**Bulk modulus, transverse speed of sound and maximum zone-centre phonon frequency without LO shift of crystals of space group P-3m1**

Using UPET at the PET-MAD-S 1.6 level, the bulk modulus, transverse speed of sound and maximum zone-centre phonon frequency without LO shift were computed for 10 crystals of space group P-3m1, and the table below reports them. The mean atomic mass listed here is derived from the formula, not computed by the workflow.

```
crystal     mean atomic mass (u)  bulk modulus (GPa)  transverse speed of sound (km/s)  max. phonon at Γ, no LO shift (cm⁻¹)
CsTlBr2                    124.3                  15                               1.1                                  92.0
KTlBr2                     100.8                  16                               1.3                                 131.1
Cs2TiWI6                   125.9                  18                               1.4                                 187.5
Cd2PbSe2S                  103.7                  63                               1.9                                 221.6
Ca2NF                       28.3                  72                               3.1                                 529.8
HfRu2N3                     70.4                 287                               3.4                                 747.5
TaNbC2                      74.5                 240                               3.4                                 708.2
Zr3C2                       59.5                 119                               3.5                                 571.6
WMo2N3                      69.6                 308                               3.9                                 602.8
Ba3TiSn2O9                  56.1                 160                               4.0                                 746.1
```

In general, a higher maximum zone-centre phonon frequency without LO shift goes along with a higher bulk modulus in these crystals, with some exceptions. The comparison between Ba3TiSn2O9 and WMo2N3 departs from this pattern, since Ba3TiSn2O9 has the higher maximum zone-centre phonon frequency without LO shift, 746.1 cm⁻¹ against 602.8 cm⁻¹, while its bulk modulus is lower, 160 GPa against 308 GPa.